Band gaps of crystals that contain silver

This entry gives band gaps for 10 crystals that contain silver. The values come from PBE+rVV10L calculations in VASP. Relaxation of the structures was done earlier, with PBEsol. The mean atomic mass is given for reference. It follows directly from the formula.

```
crystal	band gap (eV)	mean atomic mass (u)
CuAg2Sn (P3m1)	0.000	99.50
Ag2GeO3 (Pmmn)	0.000	56.06
Ca3Ag3Sb2P (P-6)	0.000	79.82
Cu2AgSn (Pmn2_1)	0.000	88.42
Ag2AuSn (P3m1)	0.000	132.85
ZnAg2SnS4 (Pmn2_1)	0.324	66.01
NaAgF2 (P4/mmm)	0.339	42.21
CuAgCl2 (P3m1)	0.351	60.58
KAg2I3 (Cmcm)	2.054	105.92
CsAg2I3 (Cmcm)	2.261	121.56
```

Split the table by whether the crystals contain tin. The 4 that do have a mean band gap of 0.081 eV. The others average 0.834 eV. No clear trend connects band gap with mean atomic mass for these crystals.